Crystals of three elements and their calculated net spin moments per atom

In the table below are the net spin moments per atom of 10 crystals of three elements. These values were not taken from elsewhere but calculated by us with r2SCAN+SOC in VASP 6.6.1. All calculations start from structures that had previously been relaxed with r2SCAN. No calculation stands behind the mean atomic mass, which we obtained from the formula of each crystal.

```
crystal            net moment per atom (μB)  mean atomic mass (u)
SrRuO3 (I4/mcm)                         0.4                    47
Fe2CoSi (F-43m)                         1.3                    50
ScMnS2 (P4/mmm)                         1.1                    41
Fe2PtSn (F-43m)                         1.4                   106
ZnCuO2 (P4/nmm)                         0.2                    40
MnAlCo2 (Heusler)                       1.0                    50
TiSnH6 (Fm-3m)                          0.2                    22
TiGaO3 (R3c)                            0.2                    33
Fe2PtSi (F-43m)                         1.4                    84
Al4CoNi3 (P4/mmm)                       0.2                    43
```

Taking the mean net spin moment per atom separately, we obtain 1.4 μB for the 3 crystals that contain iron and 0.5 μB for all others. As the mean atomic mass becomes higher, the net spin moment per atom generally becomes larger as well, though a few crystals may depart from this pattern. The comparison between SrRuO3 and ScMnS2 runs the other way. Although the mean atomic mass of SrRuO3 is higher, at 47 u against 41 u, its net spin moment per atom is smaller, at 0.4 μB against 1.1 μB.